We take 10 films that contain arsenic and compare their electron affinity, band gap and surface energy, calculated with PBE using VASP.

| crystal | crystal structure | film | electron affinity (eV) | band gap (eV) | surface energy (J/m²) |
|---|---|---|---|---|---|
| AlGa3Bi2As2(010) | Cm | 8.6 Å | 3.81 | 0.72 | 0.4 |
| In5As4N(11-20) | R3m | 4.2 Å | 3.83 | 1.40 | 0.3 |
| Al2GaAs2N(100) | Imm2 | 7.6 Å | 3.86 | 1.34 | 0.6 |
| Al4SbAs2P(11-20) | P3m1 | 10.2 Å | 3.91 | 1.08 | 0.5 |
| AlGaSbAs(11-20) | R3m | 8.5 Å | 3.98 | 0.91 | 0.5 |
| Al2GaSbAs2(010) | Cm | 8.4 Å | 4.05 | 1.02 | 0.6 |
| As2Te2S(010) | C2/m | 7.7 Å | 4.32 | 0.79 | 0.1 |
| Ga2BAs3(100) | Imm2 | 7.6 Å | 4.34 | 0.57 | 0.5 |
| Ga2In3As2P3(100) | Imm2 | 6.2 Å | 4.63 | 0.37 | 0.6 |
| Al2GaAs3(100) | I-4m2 | 6.0 Å | 4.90 | 0.34 | 0.7 |

The band gap spans from Al2GaAs3(100), at 0.34 eV, to In5As4N(11-20), at 1.40 eV. Electron affinity and band gap roughly move against each other: where the electron affinity is larger, the band gap is mostly smaller. Compare Al4SbAs2P(11-20) and AlGa3Bi2As2(010). The electron affinity of Al4SbAs2P(11-20) is larger (3.91 eV against 3.81 eV), but its band gap is larger (1.08 eV against 0.72 eV). The mean band gap is 0.75 eV for the 7 crystals that contain gallium and 1.09 eV for all the others. The electron affinity barely separates AlGa3Bi2As2(010) (3.81 eV) from In5As4N(11-20) (3.83 eV). The band gap does: 0.72 eV against 1.40 eV.